### Substitution energy, change in volume per atom, density of states near the Fermi level and distance to the site's neighbours of tantalum-doped crystals

For 13 tantalum-doped crystals we calculated the substitution energy, change in volume per atom, density of states near the Fermi level and distance to the site's neighbours with PBE, using VASP. The results are collected in the table below.

<table>
<tr><th>crystal</th><th>crystal structure</th><th>defect</th><th>substitution energy (eV)</th><th>change in volume (%)</th><th>DOS within 0.4 eV of the Fermi level (states/eV per atom)</th><th>mean distance to neighbours (Å)</th></tr>
<tr><td>RuWO5</td><td>Pmma</td><td>Ta-doped, cell of 28 atoms</td><td>−2.236</td><td>0.765</td><td>0.217</td><td>1.9622</td></tr>
<tr><td>ReWO6</td><td>P4/mmm</td><td>Ta-doped, cell of 32 atoms</td><td>−1.413</td><td>1.008</td><td>0.148</td><td>1.9655</td></tr>
<tr><td>Nb</td><td>bcc</td><td>Ta-doped, cell of 32 atoms</td><td>−0.017</td><td>0.038</td><td>1.396</td><td>2.8754</td></tr>
<tr><td>TiCrCo4</td><td>F-43m</td><td>Ta-doped, cell of 24 atoms</td><td>0.113</td><td>0.224</td><td>1.479</td><td>2.7811</td></tr>
<tr><td>Ti4Si7Ge</td><td>C2</td><td>Ta-doped, cell of 24 atoms</td><td>0.200</td><td>0.318</td><td>0.323</td><td>2.8692</td></tr>
<tr><td>NbWSi4</td><td>C2/m</td><td>Ta-doped, cell of 36 atoms</td><td>0.203</td><td>−0.013</td><td>0.265</td><td>2.6809</td></tr>
<tr><td>TiAl4Cu</td><td>P4/nmm</td><td>Ta-doped, cell of 24 atoms</td><td>0.502</td><td>−0.030</td><td>0.649</td><td>2.7498</td></tr>
<tr><td>Hf2Al4C5</td><td>R-3m</td><td>Ta-doped, cell of 33 atoms</td><td>0.715</td><td>−0.911</td><td>0.144</td><td>2.3073</td></tr>
<tr><td>TiSi2</td><td>Cmcm</td><td>Ta-doped, cell of 30 atoms</td><td>0.745</td><td>0.408</td><td>0.314</td><td>2.7008</td></tr>
<tr><td>ZrHfTi2Si8</td><td>Cm</td><td>Ta-doped, cell of 24 atoms</td><td>0.852</td><td>0.528</td><td>0.322</td><td>2.7109</td></tr>
<tr><td>TiAs</td><td>P6_3/mmc</td><td>Ta-doped, cell of 32 atoms</td><td>1.195</td><td>0.225</td><td>0.537</td><td>2.6247</td></tr>
<tr><td>TiN</td><td>rock salt</td><td>Ta-doped, cell of 32 atoms</td><td>1.543</td><td>0.944</td><td>0.417</td><td>2.1504</td></tr>
<tr><td>ZrHfN2</td><td>P4/mmm</td><td>Ta-doped, cell of 32 atoms</td><td>1.734</td><td>−0.523</td><td>0.309</td><td>2.2938</td></tr>
</table>

Of the crystals considered, Ta-doped Nb has the largest distance to the site's neighbours, at 2.8754 Å, whereas Ta-doped RuWO5, at 1.9622 Å, has the smallest. In general, the distance to the site's neighbours tends to be larger where the density of states near the Fermi level is higher.

This tendency is not without exceptions. Ta-doped TiN has a higher density of states near the Fermi level than Ta-doped NbWSi4 (0.417 states/eV per atom against 0.265 states/eV per atom), yet its distance to the site's neighbours is smaller (2.1504 Å against 2.6809 Å). The mean distance to the site's neighbours is 2.2029 Å for the 3 crystals that contain tungsten and 2.6063 Å for those that do not.